A table of effective electron mass, band gap and formation energy for crystals that contain niobium

Below are the effective electron mass, band gap and formation energy of 13 crystals that contain niobium. They come from LDA calculations in SIESTA 5.4.2. With LDA, calculated band gaps usually fall below measured values.

\begin{tabular}{lrrrr}
\hline
crystal & structure & electron mass (mₑ) & band gap (eV) & formation energy (eV/atom) \\
\hline
Sc2TaNbO8 & Cm & 1.01 & 3.229 & -3.5718 \\
YNbO4 & C2/m & 1.20 & 3.231 & -3.5068 \\
TaNbAl2O8 & Cm & 1.34 & 3.551 & -3.3167 \\
TaNbO5 & Pmn2\_1 & 0.48 & 1.738 & -3.1470 \\
Li2TaNbO6 & R3 & 1.12 & 3.432 & -3.1341 \\
Na2TaNbO6 & R3 & 0.60 & 2.582 & -3.0654 \\
Na2TaNbO6 & P4/m & 0.40 & 1.834 & -2.9701 \\
Na3TaNb2O9 & Amm2 & 0.42 & 1.871 & -2.9458 \\
Li3TaNb2O9 & Cm & 0.96 & 2.430 & -2.9151 \\
Li2TaNbO6 & P4/mmm & 0.38 & 1.567 & -2.8916 \\
Cs2NbSbO6 & Fm-3m & 0.31 & 1.038 & -2.2406 \\
Nb3Al3N8 & P-6 & 0.81 & 0.380 & -1.4077 \\
Nb3Al2GaN8 & Pm & 0.89 & 0.396 & -1.2647 \\
\hline
\end{tabular}

In most cases, a larger effective electron mass goes with a larger band gap. Compare Nb3Al3N8 with Na2TaNbO6 (P4/m). The effective electron mass of Nb3Al3N8 is larger, at 0.81 mₑ against 0.40 mₑ. But its band gap is smaller, at 0.380 eV against 1.834 eV.